For 20 crystals that contain lanthanum, the Poisson's ratio, maximum zone-centre phonon frequency without LO shift and shear modulus were calculated with SevenNet-0. The calculations were run in SevenNet 0.13.0, and the results are collected in the table below.

```
crystal      structure  Poisson's ratio  max. phonon at Γ, no LO shift (cm⁻¹)  shear modulus (GPa)
KLaTi2O6          Pmm2            0.247                                 686.3                   68
La3NbO7           Cmmm            0.298                                 637.4                   62
LaTaSi2O8        I-4m2            0.351                                1016.1                   60
Ba2LaAsO6        Fm-3m            0.307                                 696.4                   58
Ba2LaPO6         Fm-3m            0.321                                 738.4                   58
La3Fe4Os4B6       Fmm2            0.370                                 603.7                   57
La2Ti3MnO10      I-4m2            0.311                                 758.2                   57
La3Fe4Ir4B6       Fmm2            0.362                                 597.8                   54
LaTiSeO2        P4/mmm            0.357                                 334.1                   45
La2ScFeO6        P-6m2            0.355                                 674.9                   44
Ca2LaRuO6         C2/m            0.371                                 665.3                   34
LaGdO3            P3m1            0.387                                 447.4                   29
KLaO2         P6_3/mmc            0.360                                 461.0                   27
La2PdPtBi2         R3m            0.349                                 111.0                   23
Li3LaSbP          P3m1            0.303                                 361.4                   23
LaLuPCl            R3m            0.329                                 301.9                   23
La2VCuS6         Fm-3m            0.391                                 443.3                   20
LaIn         CsCl type            0.443                                  61.9                    5
LaGaIn           P-6m2            0.449                                 168.3                    5
LaY               P3m1            0.426                                  89.5                    5
```

A mean shear modulus of 49 GPa is found for the 11 crystals that contain oxygen. The rest of the table gives a mean of 24 GPa. A higher shear modulus usually goes together with a higher maximum zone-centre phonon frequency without LO shift in this table. The tendency does not hold for La3NbO7 and La2Ti3MnO10: La3NbO7 has the higher shear modulus, 62 GPa against 57 GPa, but a lower maximum zone-centre phonon frequency without LO shift, 637.4 cm⁻¹ against 758.2 cm⁻¹.